Sulfur-doped crystals: change in volume per atom and substitution energy

This table holds calculated values of the change in volume per atom and substitution energy for 10 sulfur-doped crystals. All calculations used PBEsol and were run in VASP 6.6.1.

```json
[
  {"crystal": "AlInSbN", "crystal structure": "R3m", "defect": "S-doped, cell of 28 atoms", "change in volume (%)": -1.7, "substitution energy (eV)": -2.04},
  {"crystal": "Li3TaO4", "crystal structure": "C2/c", "defect": "S-doped, cell of 32 atoms", "change in volume (%)": 6.0, "substitution energy (eV)": 3.84},
  {"crystal": "SiC", "crystal structure": "P6_3mc", "defect": "S-doped, cell of 32 atoms", "change in volume (%)": 3.5, "substitution energy (eV)": 2.40},
  {"crystal": "Mn6Ni16P7", "crystal structure": "Fm-3m", "defect": "S-doped, cell of 29 atoms", "change in volume (%)": -0.1, "substitution energy (eV)": 0.92},
  {"crystal": "NaAgBr2", "crystal structure": "R-3m", "defect": "S-doped, cell of 28 atoms", "change in volume (%)": -1.6, "substitution energy (eV)": 1.92},
  {"crystal": "Hf3CN2", "crystal structure": "P-3m1", "defect": "S-doped, cell of 24 atoms", "change in volume (%)": 3.8, "substitution energy (eV)": 2.72},
  {"crystal": "SiB3", "crystal structure": "Imma", "defect": "S-doped, cell of 32 atoms", "change in volume (%)": 0.8, "substitution energy (eV)": -0.27},
  {"crystal": "TiSi5N8", "crystal structure": "Pm", "defect": "S-doped, cell of 28 atoms", "change in volume (%)": 3.7, "substitution energy (eV)": 3.29},
  {"crystal": "Sc3AlN4", "crystal structure": "Pmmm", "defect": "S-doped, +0.75% biaxial strain in the (100) plane, cell of 32 atoms", "change in volume (%)": 1.8, "substitution energy (eV)": 1.72},
  {"crystal": "MgSiAs2", "crystal structure": "I-42d", "defect": "S-doped, cell of 32 atoms", "change in volume (%)": -0.6, "substitution energy (eV)": 0.01}
]
```

In most cases, the crystal with the higher substitution energy also has the larger change in volume per atom. An example that does not fit is S-doped NaAgBr2, whose substitution energy (1.92 eV) is higher than that of S-doped SiB3 (-0.27 eV), although its change in volume per atom (-1.6 %) is smaller than that of S-doped SiB3 (0.8 %). Of all entries, S-doped Li3TaO4 has the largest change in volume per atom (6.0 %), while S-doped AlInSbN has the smallest (-1.7 %). The defects are neutral, and their energies are for atoms exchanged with the pure elements.